## Volume per atom and density for crystals that contain phosphorus

This table collects 15 crystals that contain phosphorus together with their volume per atom and density. The values come from calculations with PBE, run in VASP. The mean atomic mass in the table is not a result of the calculations. It follows directly from the chemical formula.

```
crystal            volume per atom (Å³)  mean atomic mass (u)  density (g/cm³)
Al3PN2 (Cmc2_1)                   13.24                    23              2.9
AlInAsP (Cm)                      24.76                    62              4.2
KNi2PBr (I4mm)                    20.48                    53              4.3
GaIn3P4 (R3m)                     25.05                    67              4.5
AlGa5As5P (Pm)                    23.22                    65              4.7
Na6SbPTe8 (Amm2)                  32.06                    82              4.2
AlIn4As4P (Cm)                    27.77                    82              4.9
GaIn3AsP3 (Imm2)                  25.70                    73              4.7
Zn3InAs2P (P-6m2)                 21.57                    70              5.4
Ba3BiP (P6_3/mmc)                 42.70                   130              5.1
Al2In4AsP5 (Pm)                   24.84                    62              4.1
AlGa5P2N4 (Cm)                    14.26                    41              4.8
In8As7P (Pm)                      29.23                    92              5.2
Ge3P4 (Fd-3m)                     19.81                    49              4.1
Ti3P2Se3 (P-62m)                  18.32                    55              5.0
```

The volume per atom runs from 13.24 Å³ for Al3PN2 up to 42.70 Å³ for Ba3BiP. There is a tendency here: a larger volume per atom usually goes along with a higher mean atomic mass. Al2In4AsP5 and Zn3InAs2P go against this. With 24.84 Å³, Al2In4AsP5 has the larger volume per atom (for Zn3InAs2P it is 21.57 Å³), but the mean atomic mass of Al2In4AsP5, 62 u, is lower than that of Zn3InAs2P, 70 u. Volumes from PBE tend to be a little larger than measured ones, which makes the densities a little too low.